## Table of mean nearest-neighbour distance and maximum zone-centre phonon frequency without LO shift: crystals of space group P3m1

Logged here are 9 crystals of space group P3m1 with their mean nearest-neighbour distance and maximum zone-centre phonon frequency without LO shift, computed at the PBEsol level using GPAW.

| crystal | mean nearest-neighbour distance (Å) | max. phonon at Γ, no LO shift (cm⁻¹) |
|---|---|---|
| Hg2TeSe | 2.70 | 161.2 |
| MnHgTeSe | 2.63 | 190.3 |
| In2SbAs | 2.68 | 205.1 |
| Ge3Sn | 2.52 | 269.4 |
| Cd2PCl | 2.52 | 304.1 |
| Zn2Cd2SeS3 | 2.42 | 331.5 |
| Li2BrCl | 2.41 | 372.6 |
| AlInSbN | 2.16 | 653.9 |
| SrAlSnH | 2.19 | 1264.2 |

For mean nearest-neighbour distance, the extremes are Hg2TeSe at 2.70 Å and AlInSbN at 2.16 Å, the former being the largest and the latter the smallest in the set. On the whole, crystals with a higher maximum zone-centre phonon frequency without LO shift have a smaller mean nearest-neighbour distance. The tendency is not without exceptions. Compare In2SbAs and MnHgTeSe. Although In2SbAs has the higher maximum zone-centre phonon frequency without LO shift (205.1 cm⁻¹, with 190.3 cm⁻¹ for MnHgTeSe), its mean nearest-neighbour distance is larger, at 2.68 Å against 2.63 Å.